### Calculated elastic constant C11, transverse speed of sound and elastic constant C12 of crystals that contain sulfur

Calculations with r2SCAN+D4 in the unnamed plane-wave code supplied the elastic constant C11, transverse speed of sound and elastic constant C12 of the 7 crystals that contain sulfur shown in the table.

| crystal | structure | C11 (GPa) | transverse speed of sound (km/s) | C12 (GPa) |
|---|---|---|---|---|
| AlGaS3 | R3c | 182.8 | 3.6 | 82 |
| CsS2O6 | R-3m | 292.7 | 4.4 | 61 |
| MgHg3S4 | P3m1 | 81.5 | 1.6 | 53 |
| Ag3SI | R3 | 74.9 | 1.3 | 48 |
| NaInS2 | R-3m | 117.3 | 2.9 | 40 |
| Li3SI | R3 | 49.7 | 2.5 | 13 |
| K3SI | R3 | 19.0 | 1.6 | 8 |

The transverse speed of sound ranges from 1.3 km/s for Ag3SI to 4.4 km/s for CsS2O6. In most pairs of crystals, the one whose transverse speed of sound is higher also has the higher elastic constant C11. Li3SI has a higher transverse speed of sound than MgHg3S4 (2.5 km/s against 1.6 km/s), yet its elastic constant C11 is lower, at 49.7 GPa against 81.5 GPa. Averaged over the 3 crystals that contain iodine, the transverse speed of sound is 1.8 km/s, compared with 3.1 km/s for the remaining entries.